# Calculated longitudinal speed of sound, Debye temperature and minimum optical phonon frequency across crystals of space group C2/m

Covered here: 9 crystals of space group C2/m, each with its longitudinal speed of sound, Debye temperature and minimum optical phonon frequency as calculated by SevenNet-l3i5 in SevenNet.

```
crystal     longitudinal speed of sound (km/s)  elastic Debye temperature (K)  min. optical phonon at Γ (cm⁻¹)
SiGePb2O8                                5.706                            463                            63.02
Sc4In3N7                                 7.288                            587                           131.10
Sc2Al2InN5                               7.875                            658                           -74.65
CaLaPd4As4                               3.803                            157                            16.65
HfSi3Se8                                 3.830                            251                          -107.58
Hf3VO8                                   6.324                            472                            66.45
Al4CdSnO8                                7.063                            503                          -192.66
Y2Si2S7                                  5.469                            323                          -128.97
HfRuSn2O6                                5.354                            357                           -44.00
```

Among all entries, Sc4In3N7 shows the highest minimum optical phonon frequency (131.10 cm⁻¹) and Al4CdSnO8 the lowest (-192.66 cm⁻¹). No clear relation between Debye temperature and minimum optical phonon frequency appears in this table. Phonon frequencies below zero in the table are imaginary frequencies. Their presence means the structure cannot be stable as it stands.